For 10 crystals that contain nitrogen, the table gives the density, net spin moment per atom and mean nearest-neighbour distance. These are calculated values, obtained with PBE in VASP 6.6.1.

```
crystal              density (g/cm³)  net moment per atom (μB)  mean nearest-neighbour distance (Å)
Ca2Mn2N (P4/mmm)                3.53                       0.0                                2.391
Mn2Hg2N (Cmmm)                  9.68                       0.0                                2.339
VInAsN (P3m1)                   5.68                       0.3                                2.263
MnSnN2 (C2/m)                   7.03                       0.0                                2.257
Ti2WMoC2N2 (Pm)                 8.63                       0.2                                2.169
Ni4N (R-3m)                     8.14                       0.3                                2.153
Cu3RhN (Pm-3m)                  8.83                       0.1                                2.094
Ga2FeNi5N2 (I4/mmm)             7.88                       0.2                                2.049
FeN (rock salt)                 6.90                       1.1                                2.033
Ti2Ni2N3F3 (R3)                 4.51                       0.4                                1.969
```

There is a general tendency for a larger mean nearest-neighbour distance to go with a smaller net spin moment per atom. Do not expect it to hold for every pair. VInAsN runs against this trend. Its mean nearest-neighbour distance is larger than that of Cu3RhN (2.263 Å against 2.094 Å), yet its net spin moment per atom is larger (0.3 μB against 0.1 μB). A similar mean nearest-neighbour distance does not guarantee a similar net spin moment per atom. Compare Ga2FeNi5N2 (2.049 Å, 0.2 μB) with FeN (2.033 Å, 1.1 μB). Averaged over the 3 crystals that contain manganese, the net spin moment per atom is 0.0 μB, compared with 0.4 μB for the rest.